Effective electron mass, volume per atom, effective hole mass and band gap of crystals of space group Immm that contain oxygen

This table holds effective electron mass, volume per atom, effective hole mass and band gap for 8 crystals of space group Immm that contain oxygen. The calculations used PBE as implemented in GPAW 26.7.0. Expect slightly low densities: PBE usually gives slightly larger volumes than measured.

| crystal | electron mass (mₑ) | volume per atom (Å³) | hole mass (mₑ) | band gap (eV) |
|---|---|---|---|---|
| Y2TaNbO8 | 1.057 | 13.4 | 2.390 | 2.337 |
| Hf2GeSnO8 | 0.325 | 12.0 | 1.739 | 1.851 |
| Hf2SiSnO8 | 0.379 | 11.6 | 1.675 | 2.006 |
| SiSn3O8 | 0.210 | 11.4 | 1.451 | 1.278 |
| ZrHf2Si4SnO16 | 0.620 | 10.4 | 1.664 | 2.143 |
| ZrSi2SnO8 | 0.341 | 10.4 | 1.625 | 2.312 |
| Si3SnO8 | 0.328 | 9.2 | 1.397 | 3.247 |
| TiSi3O8 | 1.529 | 8.8 | 1.526 | 1.790 |

Where the volume per atom is larger, the effective hole mass is usually larger too. SiSn3O8 and ZrHf2Si4SnO16 break the trend. With 11.4 Å³, the volume per atom of SiSn3O8 is larger than the 10.4 Å³ of ZrHf2Si4SnO16. The effective hole mass of SiSn3O8 is smaller, though: 1.451 mₑ against 1.664 mₑ. Across the table, the volume per atom ranges from 8.8 Å³ for TiSi3O8 to 13.4 Å³ for Y2TaNbO8.